Computed density and Fermi velocity for crystals of space group P3m1 that contain arsenic

The values in the table below are the density and Fermi velocity of 7 crystals of space group P3m1 that contain arsenic, calculated with PBE using VASP. Calculations of this kind don't show whether all of these crystals can actually be made, and some of them exist only on paper.

```
crystal   density (g/cm³)  mean Fermi velocity (×10⁵ m/s)
CoRhBiAs            10.43                             4.4
NiRhBiAs            10.16                             5.0
PdPtAsI              9.66                             3.5
AlWAsC               7.58                             6.4
In2AsN               5.94                             3.5
MgGeAs2              3.92                             2.6
MgSiAs2              3.39                             2.7
```

The density follows the Fermi velocity fairly well, in the sense that crystals whose Fermi velocity is higher mostly have a higher density too. An example that does not follow the pattern is AlWAsC, whose Fermi velocity of 6.4 ×10⁵ m/s exceeds the 4.4 ×10⁵ m/s of CoRhBiAs, while the density of AlWAsC (7.58 g/cm³) is lower than that of CoRhBiAs (10.43 g/cm³).